The table below lists band gap and maximum zone-centre phonon frequency without LO shift for 10 crystals of space group Pmm2, all calculated with PBE in VASP.

```
crystal     band gap (eV)  max. phonon at Γ, no LO shift (cm⁻¹)
InAuPdPt             0.00                                165.38
MnCoNiPd             0.00                                244.00
AlGaBiSb             0.00                                294.51
AlInBiP              0.00                                331.47
AlGaSbP              0.23                                379.42
MgCdPCl              1.50                                384.55
Si3Ge4Sn             0.18                                387.39
Ba2SrTi3O9           1.80                                716.26
Ca2TiSnO6            2.61                                754.66
BaTiSO2              1.41                                759.67
```

Averaged over the 3 crystals that contain oxygen, the band gap is 1.94 eV. The others average 0.27 eV. In most cases a larger band gap goes along with a higher maximum zone-centre phonon frequency without LO shift. Compare Ba2SrTi3O9 with BaTiSO2: Ba2SrTi3O9 has the larger band gap, 1.80 eV against 1.41 eV, and still its maximum zone-centre phonon frequency without LO shift is lower, 716.26 cm⁻¹ against 759.67 cm⁻¹.